Computed maximum zone-centre phonon frequency without LO shift, minimum optical phonon frequency and band gap of selected crystals of four elements

The calculations used optB88-vdW as implemented in SIESTA. They were carried out for 7 crystals of four elements. The table gives the resulting maximum zone-centre phonon frequency without LO shift, minimum optical phonon frequency and band gap.

| crystal | max. phonon at Γ, no LO shift (cm⁻¹) | min. optical phonon at Γ (cm⁻¹) | band gap (eV) |
|---|---|---|---|
| CoCuAgSn (Pmmm) | 208.37 | 59.37 | 0.000 |
| CdHgSeS (R3m) | 255.40 | 19.26 | 0.000 |
| ScBiTeSe2 (R3m) | 237.82 | 44.52 | 0.914 |
| Li5AgSO2 (P4/mmm) | 584.54 | 102.77 | 2.430 |
| Sr2ScNbO6 (Fm-3m) | 840.07 | -145.65 | 2.662 |
| BaSrHf2O6 (Fm-3m) | 832.41 | -125.59 | 3.612 |
| Ca2H2BrCl (P4mm) | 1032.88 | 109.87 | 4.096 |

The mean band gap is 2.901 eV for the 3 crystals that contain oxygen. For the rest it is 1.252 eV. Where the maximum zone-centre phonon frequency without LO shift is higher, the band gap is mostly larger too. CdHgSeS does not fit this pattern when set beside ScBiTeSe2. Its maximum zone-centre phonon frequency without LO shift is higher, 255.40 cm⁻¹ against 237.82 cm⁻¹. Its band gap is smaller, 0.000 eV against 0.914 eV.

The phonon table lists imaginary frequencies as negative numbers. Each such entry shows that the structure is not stable in this form. Limitation: the calculations say nothing about whether the crystals can be made. Some exist only on paper.